**Transverse speed of sound and minimum optical phonon frequency for crystals of space group Amm2**

For 12 crystals of space group Amm2, the transverse speed of sound and minimum optical phonon frequency were calculated in the unnamed code at the PBE level and are listed in the table.

\begin{tabular}{lrr}
\hline
crystal & transverse speed of sound (km/s) & min. optical phonon at Γ (cm⁻¹) \\
\hline
Sr4In2PN & 1.8 & 38 \\
Ca2NbBiO6 & 1.9 & 64 \\
Ga3InSb4 & 2.2 & 34 \\
Mg3CdSeS3 & 2.5 & 50 \\
TaAlPb2O6 & 2.5 & 27 \\
Sr2ZrTiO6 & 3.2 & 67 \\
Al4SbAs2P & 3.3 & 57 \\
MgZr4ZnO10 & 3.4 & 38 \\
Sr2HfTiO6 & 3.4 & 70 \\
VW2N3 & 4.0 & 107 \\
Al4AsP3 & 4.1 & 87 \\
ScNb2VB4 & 5.3 & 210 \\
\hline
\end{tabular}

There is a general tendency for the minimum optical phonon frequency to be higher in crystals where the transverse speed of sound is higher. MgZr4ZnO10 goes against this tendency. Its transverse speed of sound is higher than that of Ca2NbBiO6 (3.4 km/s against 1.9 km/s), yet its minimum optical phonon frequency is lower (38 cm⁻¹ against 64 cm⁻¹). ScNb2VB4 has the highest transverse speed of sound, at 5.3 km/s. Sr4In2PN has the lowest, at 1.8 km/s.